For 7 films with (0001) faces, the table lists density of states near the Fermi level and work function. These are calculated values, obtained with PBEsol in Quantum ESPRESSO 7.5. Bear in mind that the structures were relaxed with a different method, PBE, before these runs.

```
crystal,crystal structure,film,DOS within 0.2 eV of the Fermi level (states/eV per atom),work function (eV)
Pd(0001),hcp,18.5 Å,2.433,5.4
Ti(0001),P6/mmm,7.5 Å,1.615,3.8
Cs(0001),hcp,13.2 Å,1.236,2.1
Ga3Ni2(0001),P-3m1,4.9 Å,0.574,4.7
Tl(0001),hcp,11.1 Å,0.468,3.5
Ag(0001),R-3m,14.6 Å,0.305,4.5
Ag2Au(0001),CdI2 type,14.5 Å,0.296,4.7
```

As far as this table goes, knowing the density of states near the Fermi level of a crystal tells you little about its work function. The density of states near the Fermi level ranges from 0.296 states/eV per atom for Ag2Au(0001) up to 2.433 states/eV per atom for Pd(0001).